### Maximum atomic spin moment and formation energy across crystals that contain cobalt, as calculated

Each of the 11 crystals that contain cobalt in this table has its maximum atomic spin moment and formation energy from an optB86b-vdW calculation run in VASP.

```
crystal,structure,max. spin moment of an atom (μB),formation energy (eV/atom)
Mn2Co,Fmmm,1.50,0.1338
CoRu2,Fmmm,1.59,0.4656
Mn3GaCo3Ge,P4mm,2.27,-0.0696
InCoAgPd,P3m1,1.37,0.1717
FeCo2Pd,P2/m,2.72,0.0717
Fe2Co,Fmmm,2.47,0.0046
FeCo,CsCl type,2.69,-0.0288
Fe3CoNi5Pd3,Pmm2,2.98,-0.0337
Cr2GaCo,Heusler,2.08,0.1916
TlCoF3,P4/mmm,2.65,-1.8247
CoAg,WC type,1.75,0.4552
```

Where the formation energy is higher, the maximum atomic spin moment is usually smaller. FeCo2Pd and Mn3GaCo3Ge do not fit the pattern. The formation energy of FeCo2Pd, 0.0717 eV/atom, is higher than that of Mn3GaCo3Ge, −0.0696 eV/atom, but its maximum atomic spin moment is larger: 2.72 μB versus 2.27 μB. CoRu2 and InCoAgPd likewise do not follow the rule. The formation energy of CoRu2 is 0.4656 eV/atom and thus higher than that of InCoAgPd at 0.1717 eV/atom, whereas the maximum atomic spin moment of CoRu2, 1.59 μB, is larger than that of InCoAgPd, 1.37 μB. TlCoF3 has the lowest formation energy in the set, −1.8247 eV/atom, while that of CoRu2 is the highest, at 0.4656 eV/atom.